For 13 films with (11-20) faces, ionisation energy, electron affinity and band gap were calculated with PBEsol+D3 in GPAW 26.7.0. The table sums up what came out. The geometries were taken as relaxed with PBEsol, a different method from the one used for these results.

```
crystal            crystal structure    film  ionisation energy (eV)  electron affinity (eV)  band gap (eV)
BeO(11-20)                  wurtzite   5.4 Å                    7.14                   0.655            6.5
MgZnNF(11-20)                  P-6m2   7.0 Å                    4.59                   3.162            1.4
AlGaPN(11-20)                   P3m1   3.5 Å                    5.68                   3.174            2.5
Zn2Cd2TeS3(11-20)               P3m1   4.0 Å                    6.03                   3.203            2.8
AlGaAsN(11-20)                  P3m1   3.6 Å                    5.52                   3.261            2.3
AlGaInAs3(11-20)                P3m1   4.1 Å                    5.37                   3.715            1.7
Al2PN(11-20)                    P3m1   6.9 Å                    5.31                   3.825            1.5
In2SbAs(11-20)                   R3m   8.9 Å                    4.65                   3.846            0.8
Ga3SbAsP(11-20)                 P3m1   8.1 Å                    4.81                   3.940            0.9
Cd2PI(11-20)                    P3m1  10.9 Å                    5.01                   4.037            1.0
Ga2InP3(11-20)                  P3m1   7.9 Å                    5.35                   4.133            1.2
In2BAs3(11-20)                  P3m1   6.0 Å                    4.49                   4.147            0.3
Ga3AsP2(11-20)                  P3m1   7.8 Å                    5.24                   4.185            1.1
```

Sorting by band gap mostly sorts by ionisation energy as well: crystals with a larger band gap generally show a higher ionisation energy. MgZnNF(11-20) goes against this: its band gap is larger than that of Cd2PI(11-20) (1.4 eV against 1.0 eV), yet its ionisation energy is lower (4.59 eV against 5.01 eV).